### Films with (110) faces that contain oxygen and their calculated mean nearest-neighbour distance, maximum atomic spin moment and work function

The table below gives the mean nearest-neighbour distance, maximum atomic spin moment and work function of 9 films with (110) faces that contain oxygen. I calculated all values with PBE in VASP 6.6.1.

\begin{tabular}{lrrrrr}
\hline
crystal & crystal structure & film & mean nearest-neighbour distance (Å) & max. spin moment of an atom (μB) & work function (eV) \\
\hline
Ti3SO5(110) & – & 10 Å, S at the surface & 1.983 & 0.3 & 5.9 \\
Ti3SeO5(110) & – & 10 Å, Se at the surface & 1.998 & 0.3 & 5.5 \\
MoSO(110) & half-Heusler & 7.8 Å & 2.070 & 0.9 & 5.0 \\
Mg5Ni2O7(110) & – & 10 Å, Ni at the surface & 2.057 & 1.5 & 5.5 \\
LiCoO2(110) & P4/mmm & 8.3 Å & 1.891 & 2.3 & 4.7 \\
Fe2NiNO(110) & I4mm & 5.9 Å & 1.899 & 3.4 & 4.3 \\
MnNiO2(110) & P4/mmm & 4.4 Å & 2.111 & 4.2 & 4.0 \\
MnO(110) & rock salt & 9.4 Å & 2.132 & 4.4 & 3.4 \\
GdO(110) & zinc blende & 5.7 Å & 2.207 & 6.7 & 2.8 \\
\hline
\end{tabular}

A larger maximum atomic spin moment usually goes with a smaller work function in this table. Mg5Ni2O7(110) does not fit this tendency: its maximum atomic spin moment is larger than that of MoSO(110) (1.5 μB against 0.9 μB), yet its work function is larger (5.5 eV against 5.0 eV).